We calculated the surface energy and mean nearest-neighbour distance of 16 films with (001) faces with MACE-MPA-0 in MACE and list the results below.

| crystal | crystal structure | film | surface energy (J/m²) | mean nearest-neighbour distance (Å) |
|---|---|---|---|---|
| HfO2(001) | P2_1/c | 10.5 Å | 1.188 | 2.00 |
| W(001) | bcc | 11.1 Å | 4.070 | 2.72 |
| FeB(001) | Pnma | 9.9 Å | 2.817 | 1.93 |
| TiSi2(001) | Fddd | 6.4 Å | 1.750 | 2.55 |
| BaCuO2(001) | Cmcm | 4.0 Å | 0.579 | 2.06 |
| MoP4(001) | C2/c | 10.8 Å | 0.926 | 2.23 |
| Pt(001) | fcc | 7.9 Å | 1.993 | 2.77 |
| CoPd(001) | C2/m | 17.5 Å | 1.704 | 2.53 |
| Ti2Pd3(001) | Cmcm | 6.8 Å | 1.442 | 2.64 |
| BaSi(001) | Cmcm | 10.2 Å | 0.480 | 2.87 |
| Ta2VC3(001) | Immm | 9.2 Å | 2.731 | 2.12 |
| TiCoSi(001) | Pnma | 10.4 Å | 2.772 | 2.37 |
| HfSnO4(001) | P2/c | 5.3 Å | 1.189 | 2.06 |
| Cr(001) | bcc | 5.6 Å | 3.397 | 2.46 |
| Pd4Se(001) | P-42_1c | 8.5 Å | 1.060 | 2.49 |
| TaAlO4(001) | C2/m | 6.1 Å | 0.738 | 1.87 |

At the top of the surface energy scale stands W(001) with 4.070 J/m², at the bottom BaSi(001) with 0.480 J/m². Ranked by surface energy, the crystals show no orderly sequence in mean nearest-neighbour distance.